The formation energy, mean nearest-neighbour distance and density of crystals of space group P4mm

The following table contains the formation energy, mean nearest-neighbour distance and density of 10 crystals of space group P4mm. None of the values are measured. They were obtained from calculations with MACE-MPA-0 in MACE.

\begin{tabular}{lrrr}
\hline
crystal & formation energy (eV/atom) & mean nearest-neighbour distance (Å) & density (g/cm³) \\
\hline
EuSnCl2O2 & -1.9394 & 2.4680 & 5.705 \\
AlCuO2 & -1.4501 & 1.9157 & 4.394 \\
TiZnNiCu & -0.2112 & 2.5420 & 7.275 \\
FeCu3Sb2 & 0.1238 & 2.6109 & 8.453 \\
Th2P2SeS & -1.4875 & 2.9161 & 7.962 \\
AlCoCuRu & -0.0927 & 2.5075 & 8.322 \\
KTi2TaO6 & -2.7260 & 2.0032 & 4.698 \\
AlNi2Sb & -0.1776 & 2.4556 & 7.368 \\
TiPdPt2 & -0.5025 & 2.7298 & 14.606 \\
SrZrAl4Pd4 & -0.7134 & 2.6177 & 6.322 \\
\hline
\end{tabular}

- In this set, TiPdPt2 stands at the top in density, with 14.606 g/cm³, and AlCuO2 at the bottom, with 4.394 g/cm³.
- In general, the mean nearest-neighbour distance is larger where the density is higher, with some exceptions.
- A case that does not fit is that of AlCoCuRu and SrZrAl4Pd4. The density is 8.322 g/cm³ for AlCoCuRu and 6.322 g/cm³ for SrZrAl4Pd4, and the mean nearest-neighbour distance is 2.5075 Å and 2.6177 Å, so the crystal with the higher density here has the smaller mean nearest-neighbour distance.
- FeCu3Sb2 also departs from the tendency. Its density of 8.453 g/cm³ is higher than the 7.962 g/cm³ of Th2P2SeS, yet its mean nearest-neighbour distance, 2.6109 Å, is smaller than that of Th2P2SeS, which is 2.9161 Å.
- Of the crystals listed, 3 contain oxygen. Their mean density is 4.932 g/cm³, while the mean for all others is 8.615 g/cm³.